### A table of crystals that contain oxygen and their density and mean nearest-neighbour distance

LAMMPS was used to compute the density and mean nearest-neighbour distance of 9 crystals that contain oxygen with rigid-ion Morse. The table collects the results. No calculation went into the mean atomic mass. The formula determines it.

```
crystal,structure,density (g/cm³),mean nearest-neighbour distance (Å),mean atomic mass (u)
SrO,rock salt,5.1,2.5726,52
Mg2Zn2CoO5,Imm2,5.7,2.0982,32
BaTiO3,R-3,5.2,2.0672,47
CrFe3Co2O8,R-3m,5.3,1.9715,33
Li2SnO3,Cmc2_1,4.2,1.9264,30
TiMnNiO4,Imma,4.8,1.8957,32
TiSi2SnO8,Cmmm,5.0,1.8401,29
Si2GeSnO8,Immm,5.5,1.8375,31
ZrSiO4,Imm2,2.0,1.7084,31
```

Crystals with a higher mean atomic mass mostly have a larger mean nearest-neighbour distance as well. The rule is not strict, though. Not every crystal fits. ZrSiO4 has a higher mean atomic mass than TiSi2SnO8, 31 u against 29 u. Yet its mean nearest-neighbour distance is smaller, 1.7084 Å against 1.8401 Å. SrO has the largest mean nearest-neighbour distance in the table, at 2.5726 Å. ZrSiO4 has the smallest, at 1.7084 Å.